**Crystals of two elements: band gap, density and volume per atom**

For 9 crystals of two elements, band gap, density and volume per atom were calculated with PBEsol+U using VASP. The results are given below. Unlike the other quantities, the mean atomic mass requires no calculation of the crystal. It is fixed by the formula.

```
crystal             band gap (eV)  mean atomic mass (u)  density (g/cm³)  volume per atom (Å³)
MgO (wurtzite)               3.37                 20.15              2.8                11.829
TiO2 (P4_2/mnm)              2.29                 26.62              4.1                10.663
ZnO (wurtzite)               1.47                 40.69              6.0                11.170
SnO2 (rutile)                0.86                 50.24              6.8                12.232
MgCd (CsCl type)             0.00                 68.36              5.5                20.587
CdS (wurtzite)               1.08                 72.23              4.8                24.866
CdAg (CsCl type)             0.00                110.14             10.1                18.171
CdTe (zinc blende)           0.64                120.00              5.8                34.271
GdCd (CsCl type)             0.00                134.83              8.7                25.709
```

Averaged over the 5 crystals that contain cadmium, the band gap is 0.34 eV. Averaged over the rest, it is 2.00 eV. In general, where the band gap is larger, the mean atomic mass is lower. CdTe and MgCd deviate from this tendency. CdTe has the larger band gap of the two (0.64 eV against 0.00 eV), yet its mean atomic mass is higher than that of MgCd (120.00 u against 68.36 u).